**Films that contain nickel: surface energy and mean nearest-neighbour distance**

For 10 films that contain nickel, the table gives surface energy and mean nearest-neighbour distance. The values come from EAM calculations run in LAMMPS.

```
crystal        crystal structure    film  surface energy (J/m²)  mean nearest-neighbour distance (Å)
NiCu2(010)                  Immm   3.5 Å                    2.6                                2.505
FeCoNi(100)                 Imm2   6.2 Å                    2.0                                2.464
Ni3Pd2(100)                 C2/m  11.0 Å                    1.8                                2.513
CoNiCu(010)                 Imm2   5.3 Å                    1.8                                2.503
Ni3Au2(10-11)               R-3m   4.7 Å                    1.4                                2.479
Al3Ni(11-20)                R-3m   4.2 Å                    1.4                                2.569
NiCu2Ag(100)               I-4m2   3.7 Å                    1.4                                2.538
Al2NiAg(010)                C2/m   4.3 Å                    1.3                                2.643
Al7Ni(11-20)               P-6m2   7.1 Å                    1.1                                2.663
NiAg3(110)                P4/mmm   4.0 Å                    1.1                                2.629
```

- Crystals with a larger mean nearest-neighbour distance mostly have a lower surface energy.
- Ni3Pd2(100) and Ni3Au2(10-11) go against this: Ni3Pd2(100) has the larger mean nearest-neighbour distance of the two (2.513 Å against 2.479 Å), yet its surface energy is higher, 1.8 J/m² against 1.4 J/m².
- The mean surface energy is 1.9 J/m² among the 3 crystals that contain copper and 1.4 J/m² among the others.